## Ionisation energy and mean nearest-neighbour distance, computed for films with (11-20) faces

Listed here are 8 films with (11-20) faces with their ionisation energy and mean nearest-neighbour distance. The values come from calculations with PBEsol, run in GPAW.

| crystal | crystal structure | film | ionisation energy (eV) | mean nearest-neighbour distance (Å) |
|---|---|---|---|---|
| BaNa2S2(11-20) | P-3m1 | 9.1 Å | 4.39 | 2.80 |
| BaCa2S3(11-20) | P-3m1 | 4.1 Å | 4.68 | 2.69 |
| AlInAs2(11-20) | P3m1 | 12.4 Å | 5.10 | 2.49 |
| Zn2AsI(11-20) | P3m1 | 6.2 Å | 5.35 | 2.44 |
| ZnGeAs2(11-20) | R3m | 4.0 Å | 5.37 | 2.37 |
| Zn2TeS(11-20) | R3m | 6.1 Å | 5.52 | 2.35 |
| AlInP2(11-20) | R3m | 8.0 Å | 5.56 | 2.39 |
| MgZnHgS3(11-20) | P3m1 | 6.0 Å | 5.94 | 2.35 |

The mean nearest-neighbour distance and the ionisation energy mostly move in opposite directions in this table. Against the trend, AlInP2(11-20) combines a larger mean nearest-neighbour distance than ZnGeAs2(11-20) (2.39 Å versus 2.37 Å) with a higher ionisation energy (5.56 eV versus 5.37 eV).